The 13 films with (001) faces in the table below are compared by their mean nearest-neighbour distance and surface energy, which were computed with VASP at the PBEsol level.

```
crystal,crystal structure,film,mean nearest-neighbour distance (Å),surface energy (J/m²)
TaB(001),Cmcm,7.9 Å,2.069,3.80
WMo2(001),Fmmm,13.3 Å,2.667,3.14
Hf3SnO8(001),Immm,3.4 Å,2.033,2.17
NiPdSi2(001),P2_1/m,11.7 Å,2.307,1.93
LiMgN(001),Pnma,7.5 Å,1.980,1.90
NbC(001),rock salt,13.3 Å,2.168,1.62
Zr(001),fcc,6.7 Å,3.058,1.59
Al12Mo(001),Im-3,7.5 Å,2.673,1.29
NiAs2(001),C2/c,5.2 Å,2.340,1.18
YInN2(001),I4_1/amd,4.6 Å,2.255,1.05
SnO2(001),Fd-3m,4.5 Å,2.049,0.92
Mg6SiGe2(001),Immm,20.2 Å,2.729,0.87
YAsO4(001),I4_1/a,5.6 Å,1.806,0.83
```

The surface energy does not follow the mean nearest-neighbour distance in any obvious pattern across this set of crystals. With a mean nearest-neighbour distance of 2.667 Å, WMo2(001) is very close to Al12Mo(001) at 2.673 Å, yet the surface energy of WMo2(001) is 3.14 J/m² compared with 1.29 J/m² for Al12Mo(001).